**Comparing crystals that contain indium by band gaps**

Using HSE03 in VASP, we calculated the band gaps of 18 crystals that contain indium, and the results are collected in the table below. The crystal structures had already been relaxed with PBEsol before these calculations were made. The mean atomic mass in the table is not a calculated result, but follows directly from each formula.

| crystal | mean atomic mass (u) | band gap (eV) |
|---|---|---|
| AlInSbN (P3m1) | 69 | 0.00 |
| AlIn3SbAs3 (P3m1) | 90 | 0.00 |
| InTe (I4/mcm) | 121 | 0.00 |
| AlIn2As3 (P-3m1) | 80 | 0.00 |
| In4Sb3P (P-4m2) | 107 | 0.26 |
| InAs (wurtzite) | 95 | 0.35 |
| GaIn3As4 (P-43m) | 89 | 0.42 |
| AlInSbP (Pmm2) | 74 | 0.77 |
| AlGaIn2SbAs3 (Pmm2) | 84 | 0.79 |
| AlGa2In3As6 (P-4m2) | 80 | 0.82 |
| AlGaInAs3 (P3m1) | 73 | 0.83 |
| Al2InSb2As (P3m1) | 81 | 0.84 |
| InBN2 (P3m1) | 38 | 1.67 |
| ScAlGaIn3N6 (Cm) | 48 | 1.87 |
| InAlN2 (Pmn2_1) | 42 | 1.99 |
| ScAlInN3 (P3m1) | 38 | 2.70 |
| ScAl2InN4 (P2/m) | 34 | 2.87 |
| AlInB2O6 (R-3) | 26 | 5.75 |

Where the mean atomic mass is higher, the band gap is usually smaller. The comparison of AlGaIn2SbAs3 with AlInSbN goes against the trend. With 84 u to 69 u, AlGaIn2SbAs3 has the higher mean atomic mass, but with 0.79 eV to 0.00 eV, its band gap is the larger of the two. Those 3 crystals that contain scandium come out at 2.48 eV for the mean band gap, and the remaining crystals at 0.97 eV.